All entries in the table come from r2SCAN+D3(BJ) calculations in GPAW and give the ionisation energy, band gap and electron affinity of 8 sheets that contain bismuth. Lattice parameters and atomic positions were fixed at the values from a PBE+D3(BJ) relaxation.

```
crystal	form	ionisation energy (eV)	band gap (eV)	electron affinity (eV)
Bi2Se3	single layer	6.186	1.251	4.935
Bi2TeSe2	single layer	6.142	1.519	4.623
BiSbTeSe2	turned 180°, Se over Se	5.597	1.034	4.563
Bi2Te2Se	single layer	5.581	1.196	4.385
Bi2Te3	3 layers	5.019	0.638	4.381
Bi3SbTe6	single layer	5.393	1.210	4.183
CaBiS2F	single layer	5.002	0.962	4.040
BiI3	3 layers	6.620	2.749	3.871
```

In most cases, the higher the ionisation energy, the larger the band gap. Exceptions exist. One is BiSbTeSe2, whose ionisation energy of 5.597 eV is higher than the 5.393 eV of Bi3SbTe6, while its band gap of 1.034 eV is smaller than the 1.210 eV of Bi3SbTe6. The mean band gap is 1.119 eV among the 5 crystals that contain tellurium and 1.654 eV among the rest.